Table of mean nearest-neighbour distance, density and formation energy for crystals that contain tellurium

For 15 crystals that contain tellurium we calculated mean nearest-neighbour distance, density and formation energy with rVV10, using the unnamed plane-wave code, and collected the results in the table. The mean atomic mass needs no calculation, since the formula already fixes it.

```
crystal	structure	mean atomic mass (u)	mean nearest-neighbour distance (Å)	density (g/cm³)	formation energy (eV/atom)
Pb2TeSe	Pmc2_1	155	3.08	7.694	-0.460
Mo4Te5S3	P3m1	93	2.61	6.670	-0.422
Ge2Sn2TeS5	P2_1	67	2.39	4.061	-0.423
MoTeS	R3m	85	2.56	6.442	-0.523
Hf3TaTeSe7	P3m1	116	2.70	7.549	-1.045
GaAuSb2Te5	P-3m1	128	3.02	6.992	-0.103
VTeS	P3m1	70	2.53	5.247	-0.597
Y2Ge2Te5	P3m1	107	2.99	5.440	-0.762
Mo2TeSeS2	P3m1	77	2.52	6.069	-0.628
Mo2Te3S	Cm	101	2.60	6.788	-0.350
Nb2Sn2TeSeS6	P3m1	69	2.60	4.865	-0.647
V2Ge2Te5	P3m1	98	2.81	5.922	-0.102
BiSbTeSe2	Cm	123	2.97	6.598	-0.278
Re2Sn2Te7Se	P3m1	132	2.92	7.579	0.160
Ge2As2Te5	P3m1	104	2.90	5.890	-0.036
```

Pb2TeSe tops the table in mean nearest-neighbour distance with 3.08 Å, while Ge2Sn2TeS5 comes last with 2.39 Å. The mean atomic mass and the mean nearest-neighbour distance tend to rise together: a higher mean atomic mass usually comes with a larger mean nearest-neighbour distance. Hf3TaTeSe7 and Ge2As2Te5 go against this. The mean atomic mass is 116 u for Hf3TaTeSe7 and 104 u for Ge2As2Te5, while the mean nearest-neighbour distance is 2.70 Å for Hf3TaTeSe7 and 2.90 Å for Ge2As2Te5, so Hf3TaTeSe7 has the smaller mean nearest-neighbour distance despite its higher mean atomic mass.